## Bromine-doped crystals and their calculated maximum gap near the Fermi level, change in volume per atom and distance to the site's neighbours

For 14 bromine-doped crystals, the maximum gap near the Fermi level, change in volume per atom and distance to the site's neighbours given below were obtained from PBE calculations performed in VASP.

```
crystal     crystal structure                                                                defect  max. gap near the Fermi level (eV)  change in volume (%)  mean distance to neighbours (Å)
MgZn2O3                Cmc2_1                                            Br-doped, cell of 24 atoms                                 1.2                   7.4                            2.490
MgZnO2                   P3m1                                            Br-doped, cell of 32 atoms                                 1.3                   6.3                            2.473
ZrTi3O8                  C222                                            Br-doped, cell of 36 atoms                                 2.4                   4.3                            2.553
Zn3Se2S                  P3m1                                            Br-doped, cell of 24 atoms                                 1.2                   3.3                            2.706
ZnS                  wurtzite                                            Br-doped, cell of 36 atoms                                 2.0                   2.9                            2.680
ZnCd3S4                 P-43m                                            Br-doped, cell of 32 atoms                                 1.1                   2.9                            2.856
Cd6Te2SeS3               P31m                                            Br-doped, cell of 36 atoms                                 0.3                   2.7                            3.007
MgZnSeS                  Pmm2                                            Br-doped, cell of 32 atoms                                 1.9                   2.2                            2.786
Be4Se3S                 P-43m                                            Br-doped, cell of 32 atoms                                 2.6                   1.9                            2.487
ZnCdSeS                  P3m1                                            Br-doped, cell of 32 atoms                                 0.8                   1.7                            2.814
LaCl3                  P6_3/m                                            Br-doped, cell of 24 atoms                                 3.6                   1.0                            3.389
CdTe                 wurtzite                                            Br-doped, cell of 36 atoms                                 0.6                   0.9                            2.998
AgCl                rock salt                                            Br-doped, cell of 32 atoms                                 0.9                   0.8                            2.863
GeTe                      R3m  Br-doped, +1.6% biaxial strain in the (0001) plane, cell of 32 atoms                                 0.6                  -0.4                            3.158
```

The smallest distance to the site's neighbours in the table is that of Br-doped MgZnO2 (2.473 Å), and the largest distance to the site's neighbours is that of Br-doped LaCl3 (3.389 Å). Crystals with a larger change in volume per atom tend to have a smaller distance to the site's neighbours. The tendency does not hold for Br-doped Zn3Se2S relative to Br-doped Be4Se3S: with 3.3 % against 1.9 %, Br-doped Zn3Se2S has the larger change in volume per atom, but its distance to the site's neighbours of 2.706 Å is larger than that of Br-doped Be4Se3S, 2.487 Å. For the 3 crystals that contain oxygen, the distance to the site's neighbours averages 2.505 Å. The other crystals average 2.886 Å.